Here we have 11 crystals that contain gold, and for each one the density and volume per atom were calculated with vdW-DF, using SIESTA.

| crystal | density (g/cm³) | volume per atom (Å³) |
|---|---|---|
| AgAu (WC type) | 13.5 | 18.754 |
| AgAu (R-3m) | 13.5 | 18.791 |
| AgAu (CsCl type) | 13.4 | 18.907 |
| CaHfAu8Sb4 (C2/m) | 11.8 | 22.907 |
| LaAgAu (P-6m2) | 9.4 | 26.046 |
| LaAuS2 (Pnnm) | 6.1 | 27.201 |
| Na2Au2TeSe (Amm2) | 6.6 | 27.220 |
| Ag2Au2TeSe (Amm2) | 8.2 | 27.701 |
| NaAuTe (P6_3/mmc) | 6.8 | 28.253 |
| LaAu (Cmcm) | 9.5 | 29.224 |
| LaAuSe2 (Pnnm) | 6.7 | 30.438 |

On the whole, the higher the density, the smaller the volume per atom, as a rule rather than without fail. Compare LaAu with LaAuS2. The density is higher for LaAu (9.5 g/cm³ against 6.1 g/cm³), but the volume per atom of LaAu is larger (29.224 Å³ against 27.201 Å³). You might expect the larger volume per atom to make LaAu the less dense of the two, but its atoms weigh more on average, 167.9 u compared with 100.0 u for LaAuS2, and that is why it comes out denser. Likewise, if you compare NaAuTe with Na2Au2TeSe, you find that the density of NaAuTe is higher, at 6.8 g/cm³ versus 6.6 g/cm³, but the volume per atom of NaAuTe (28.253 Å³) is larger than that of Na2Au2TeSe (27.220 Å³). What makes NaAuTe denser than Na2Au2TeSe, despite the extra volume per atom, is the average mass of its atoms, which is 115.9 u as opposed to 107.7 u. Of the crystals here, 5 contain silver. Their mean volume per atom is 22.040 Å³, against 27.541 Å³ for the others.